## Table of effective hole mass, band gap and effective electron mass for crystals of three elements

The following effective hole mass, band gap and effective electron mass of 8 crystals of three elements were calculated with FLEUR MaX-R8.1 at the LDA level. Structures used here come from an earlier relaxation with PBEsol. Mean atomic masses are taken from the formulas, not from the calculations.

```
crystal	structure	hole mass (mₑ)	band gap (eV)	mean atomic mass (u)	electron mass (mₑ)
MgZnO2	P-4m2	0.9	1.930	30.4	0.262
Al3InN4	P3m1	0.7	1.452	31.5	0.271
ZnBeS2	R3m	0.5	2.643	34.6	0.398
ZrSiC2	R3m	0.8	0.924	35.8	0.486
Mg5ZnSe6	P4/mmm	0.5	0.450	55.1	0.300
Lu2InN3	P-3m1	0.4	1.031	84.5	0.383
Os4Si3Ge	R3	1.0	0.414	114.7	1.715
HfPtSi	half-Heusler	0.4	1.338	133.9	1.053
```

The effective electron mass of Os4Si3Ge, 1.715 mₑ, is the largest effective electron mass listed, while that of MgZnO2, 0.262 mₑ, is the smallest effective electron mass. Where the mean atomic mass is higher, the effective electron mass is mostly larger too.

Compare Mg5ZnSe6 with ZnBeS2: the mean atomic mass is 55.1 u against 34.6 u, while the effective electron mass is 0.300 mₑ against 0.398 mₑ, so the effective electron mass of Mg5ZnSe6 is smaller despite its higher mean atomic mass. Averaged over the 3 crystals that contain silicon, the effective electron mass is 1.085 mₑ, compared with 0.323 mₑ for the rest.